For 9 crystals that contain indium, the table gives the Poisson's ratio and estimated Vickers hardness as calculated with MACE-MPA-0+D3(BJ) in MACE 0.3.16.

```
crystal             Poisson's ratio  estimated Vickers hardness (GPa)
In2BP3 (Imm2)                 0.346                               3.9
In3SbAs2 (Cmc2_1)             0.334                               2.9
GaIn4Sb2As3 (Cm)              0.328                               3.0
Al3In3Sb4As2 (Cm)             0.324                               3.2
Al3In3SbAs2P3 (Cm)            0.321                               4.5
AlGa3In2As6 (C222)            0.321                               4.0
Ga2In4Sb3P3 (Cm)              0.321                               3.5
Al3Ga2InAs4P2 (P1)            0.307                               5.6
Ga2InN3 (Imm2)                0.276                              11.7
```

On the whole, the crystals with the higher estimated Vickers hardness have the lower Poisson's ratio. Compare In2BP3 and GaIn4Sb2As3. The estimated Vickers hardness of In2BP3 is higher, 3.9 GPa against 3.0 GPa, but its Poisson's ratio is higher: 0.346 against 0.328. Splitting the table, we find a mean Poisson's ratio of 0.311 among the 5 crystals that contain gallium and 0.331 among the remaining ones.